Calculated volume per atom and lattice parameter c for crystals of space group P2_1/m that contain oxygen

The table lists the volume per atom and lattice parameter c of 6 crystals of space group P2_1/m that contain oxygen, calculated with PBE in SIESTA. The mean atomic mass is obtained from the formula alone and is not an outcome of the calculations.

| crystal | mean atomic mass (u) | volume per atom (Å³) | c (Å) |
|---|---|---|---|
| PbSO3 | 57.45 | 15.486 | 6.52 |
| LaYO3 | 55.16 | 15.264 | 6.67 |
| LaScO3 | 46.37 | 16.294 | 6.81 |
| TaNbO5 | 50.55 | 14.101 | 6.83 |
| ZrTiO4 | 33.85 | 11.159 | 7.43 |
| HfVO4 | 48.90 | 17.862 | 9.16 |

Knowing the volume per atom of a crystal in this table does not allow a useful estimate of its mean atomic mass.